For 11 films that contain osmium, the surface energy, mean nearest-neighbour distance, density of states near the Fermi level and work function given below were calculated with PBEsol using VASP 6.6.1.

| crystal | crystal structure | film | surface energy (J/m²) | mean nearest-neighbour distance (Å) | DOS within 0.2 eV of the Fermi level (states/eV per atom) | work function (eV) |
|---|---|---|---|---|---|---|
| OsO2(001) | rutile | 11.2 Å | 2.29 | 1.918 | 0.401 | 4.159 |
| OsB2(100) | Pmmn | 8.6 Å | 2.74 | 1.890 | 0.246 | 5.178 |
| ZrOs2(10-10) | P6_3/mmc | 9.0 Å | 3.01 | 2.627 | 1.153 | 4.066 |
| YOs2(10-10) | P6_3/mmc | 13.6 Å | 2.36 | 2.678 | 1.179 | 3.211 |
| BeOs2Si(110) | Heusler | 8.1 Å | 2.68 | 2.446 | 0.733 | 5.068 |
| HfOs(110) | CsCl type | 6.8 Å | 2.90 | 2.740 | 0.855 | 4.647 |
| LiOsO3(11-20) | R3c | 7.6 Å | 1.41 | 1.870 | 0.429 | 5.284 |
| TaAlOs2(110) | Heusler | 4.4 Å | 2.92 | 2.545 | 0.897 | 4.732 |
| LuOs2Si2(100) | I4/mmm | 8.2 Å | 2.68 | 2.497 | 0.845 | 4.679 |
| LaOs2Si2(100) | I4/mmm | 4.2 Å | 2.27 | 2.530 | 1.065 | 4.172 |
| LuYAgOs(110) | F-43m | 7.2 Å | 1.48 | 2.872 | 0.751 | 3.712 |

Crystals with a larger mean nearest-neighbour distance mostly have a higher density of states near the Fermi level as well. The tendency does not hold for LuYAgOs(110) and LaOs2Si2(100). Although LuYAgOs(110) has the larger mean nearest-neighbour distance, 2.872 Å compared with 2.530 Å, its density of states near the Fermi level of 0.751 states/eV per atom is lower than the 1.065 states/eV per atom of LaOs2Si2(100). Among these crystals, OsB2(100) has the lowest density of states near the Fermi level, 0.246 states/eV per atom, while that of YOs2(10-10) is highest, 1.179 states/eV per atom.